The table below lists the calculated band gap, entropy at 298 K and Grüneisen parameter of 10 crystals that contain beryllium, obtained with PBEsol in VASP 6.6.1.

| crystal | structure | band gap (eV) | entropy at 298 K (J/(K·mol of atoms)) | Grüneisen parameter at 300 K |
|---|---|---|---|---|
| Be5Pt | F-43m | 0.2 | 13.9 | 1.59 |
| Be4SeS3 | P-43m | 2.4 | 16.7 | 0.82 |
| ZrBeSi | P6_3/mmc | 0.0 | 18.4 | 1.33 |
| Be2CdS3 | I-4m2 | 2.6 | 22.3 | 0.78 |
| Be2AlRh3 | P-3m1 | 0.0 | 22.8 | 1.81 |
| ZnBe2Cu3 | P-3m1 | 0.0 | 27.7 | 1.92 |
| LiBeSb | P4/nmm | 0.6 | 28.1 | 1.32 |
| Zn2BeCu3 | P-3m1 | 0.0 | 33.0 | 2.23 |
| BeCd2Te2S | I-4m2 | 0.9 | 36.9 | 0.70 |
| ZnBeCdTe3 | P3m1 | 1.2 | 38.9 | 0.67 |

There is a general trend for the band gap to be smaller where the Grüneisen parameter is larger. Be4SeS3 does not fit this tendency: its Grüneisen parameter is larger than that of BeCd2Te2S (0.82 against 0.70), yet its band gap is larger (2.4 eV against 0.9 eV). Of the crystals in the table, 3 contain sulfur. Their mean band gap is 2.0 eV, against 0.3 eV for the others.